# Calculated shear modulus, elastic constant C33, formation energy and bulk modulus for crystals of space group P4/mmm

The shear modulus, elastic constant C33, formation energy and bulk modulus of 16 crystals of space group P4/mmm follow. They were calculated with VASP, using PBE.

```
crystal	shear modulus (GPa)	C33 (GPa)	formation energy (eV/atom)	bulk modulus (GPa)
BaSrHf2O6	100.0	325.0	-3.3786	161
Ba2ScTaO6	92.5	237.7	-3.1277	144
Sr2ZrPbO6	71.7	259.4	-2.4374	132
K2ClF	11.4	43.8	-2.2565	20
NaLiSc2Se4	37.0	170.7	-1.4225	60
YCd4BiO4	21.1	87.8	-1.1814	70
CsHgIBr2	7.7	37.7	-1.0026	21
HfGeN2	81.9	355.8	-0.5160	190
LaAu3	12.4	94.3	-0.5144	79
HfAl	62.2	158.5	-0.3498	111
Cd3SnTe4	21.2	91.4	-0.2865	45
Cr2CN	131.3	402.7	-0.1313	245
FeNi	88.4	290.5	-0.0649	186
FePd	76.0	252.5	-0.0555	168
TaNb2AlW4	72.9	294.5	0.0510	220
CuMo	52.9	247.6	0.2387	198
```

In most cases a higher elastic constant C33 goes with a higher bulk modulus. This is a tendency, not a law. Not every pair fits. For BaSrHf2O6 the elastic constant C33 is 325.0 GPa and the bulk modulus is 161 GPa. For CuMo they are 247.6 GPa and 198 GPa. The bulk modulus of BaSrHf2O6 is lower, although its elastic constant C33 is higher.